# Calculated change in volume per atom, substitution energy and distance to the site's neighbours for point defects in crystals that contain tantalum

Below are the change in volume per atom, substitution energy and distance to the site's neighbours of 7 point defects in crystals that contain tantalum. None of these numbers are measured. They come from MACE-MPA-0+D3(BJ) calculations done in MACE.

| crystal | crystal structure | defect | change in volume (%) | substitution energy (eV) | mean distance to neighbours (Å) |
|---|---|---|---|---|---|
| TaBO4 | I4_1/amd | Cd-doped, cell of 36 atoms | 4.984 | 7.982 | 2.154 |
| ScTaSi2O8 | I-4m2 | Sb-doped, cell of 36 atoms | 3.950 | 6.568 | 1.866 |
| YTaO4 | P2_1 | N-doped, cell of 24 atoms | 1.060 | 4.337 | 2.029 |
| TaAlO4 | I4_1md | Sn-doped, cell of 36 atoms | 2.528 | 3.979 | 2.062 |
| TaCuS3 | Pnma | W-doped, cell of 40 atoms | -1.143 | 1.842 | 2.524 |
| Ta3S5 | P1 | W-doped, cell of 32 atoms | -0.886 | 1.478 | 2.420 |
| TaAs | I4_1md | P-doped, cell of 36 atoms | -0.617 | -0.784 | 2.538 |

Of all the entries, Cd-doped TaBO4 comes out with the highest substitution energy (7.982 eV) and P-doped TaAs with the lowest (-0.784 eV). Crystals with a higher substitution energy tend to have a larger change in volume per atom as well, though this is a tendency rather than a strict rule. The trend does not hold everywhere. W-doped TaCuS3 has a higher substitution energy than P-doped TaAs (1.842 eV vs. -0.784 eV), and still its change in volume per atom (-1.143 %) is smaller than that of P-doped TaAs (-0.617 %). Splitting the table helps here: the 4 crystals that contain oxygen average 5.716 eV in substitution energy, the others 0.845 eV. Atoms are exchanged with the pure elements in these defect energies, and all defects are neutral.